Given: the densities of states near the Fermi level of 15 crystals that contain tin, as calculated with PBE+D3(BJ) in CP2K 2026.2. The geometries come from an earlier relaxation with another method, PBEsol. The mean atomic mass is not a calculated result. It follows from the formula.

| crystal | DOS within 0.2 eV of the Fermi level (states/eV per atom) | mean atomic mass (u) |
|---|---|---|
| Si4Ge2SnC3 (P3m1) | 0.14 | 41.23 |
| Si2GeSnC2 (P3m1) | 0.12 | 45.26 |
| Cu3Sn (Pmmn) | 0.27 | 77.34 |
| Ge5Sn (Imm2) | 0.03 | 80.31 |
| Ge3Sn (C2/m) | 0.08 | 84.15 |
| LiAg2Sn (Heusler) | 0.22 | 85.35 |
| Ge2Sn (C2/m) | 0.04 | 87.99 |
| Cu3Ag3Sn2 (Pm) | 0.25 | 93.96 |
| CuSn4As3 (P-6m2) | 0.47 | 95.39 |
| NaAg4Sn2 (R-3m) | 0.39 | 98.84 |
| CuAg5Sn2 (Pm) | 0.26 | 105.04 |
| Cu2AgAuSn2 (I4mm) | 0.31 | 111.56 |
| SrSn2Sb2 (P-3m1) | 0.54 | 113.71 |
| CuAuSn2 (Imm2) | 0.31 | 124.48 |
| In3Au2Sn (R3m) | 0.36 | 142.85 |

Where the density of states near the Fermi level is higher, the mean atomic mass tends to be higher as well. The tendency does not hold for Cu3Sn against Ge2Sn. With a density of states near the Fermi level of 0.27 states/eV per atom against 0.04 states/eV per atom, Cu3Sn still has a mean atomic mass of 77.34 u, which is lower than the 87.99 u of Ge2Sn. The highest density of states near the Fermi level belongs to SrSn2Sb2, at 0.54 states/eV per atom, and the lowest density of states near the Fermi level to Ge5Sn, at 0.03 states/eV per atom. Those that contain germanium, 5 in all, average 0.08 states/eV per atom in density of states near the Fermi level. The remaining crystals average 0.34 states/eV per atom.